## Computed distance to the site's neighbours, substitution energy and change in volume per atom for a set of point defects in crystals that contain gallium

The table below lists the distance to the site's neighbours, substitution energy and change in volume per atom of 8 point defects in crystals that contain gallium, calculated with r2SCAN+D4 in the unnamed plane-wave code.

```
crystal     crystal structure                                                              defect  mean distance to neighbours (Å)  substitution energy (eV)  change in volume (%)
GaSe                    P-6m2                                          Li-doped, cell of 32 atoms                            2.613                     0.699                  0.73
Th2Ga                  I4/mcm                                          Zn-doped, cell of 24 atoms                            3.124                     0.795                 -0.42
Ga2CuAsSe2              I-4m2                                          Br-doped, cell of 30 atoms                            2.659                     1.123                  2.01
AlGaInP3                 P3m1  Cd-doped, +1% biaxial strain in the (0001) plane, cell of 24 atoms                            2.520                     1.162                  0.40
Ga3InSe3S                P3m1                                           P-doped, cell of 32 atoms                            2.317                     1.591                 -1.45
Ga2S3                      Cc                                          Sb-doped, cell of 40 atoms                            2.585                     2.561                  2.02
AlGa3In2N6               P3m1                                           C-doped, cell of 36 atoms                            1.979                     3.944                  0.73
Ca2Ga2O5                 Ima2                                           S-doped, cell of 36 atoms                            2.244                     4.114                  4.37
```

On the whole, a higher substitution energy is accompanied by a smaller distance to the site's neighbours. One departure from the trend concerns Zn-doped Th2Ga and Li-doped GaSe. With 0.795 eV against 0.699 eV, Zn-doped Th2Ga has the higher substitution energy, but its distance to the site's neighbours (3.124 Å) is larger than that of Li-doped GaSe (2.613 Å). Among the crystals in the table, Zn-doped Th2Ga has the largest distance to the site's neighbours, at 3.124 Å, and C-doped AlGa3In2N6 has the smallest distance to the site's neighbours, at 1.979 Å.

The defects considered carry no charge. Their energies are stated for atoms exchanged with the pure elements.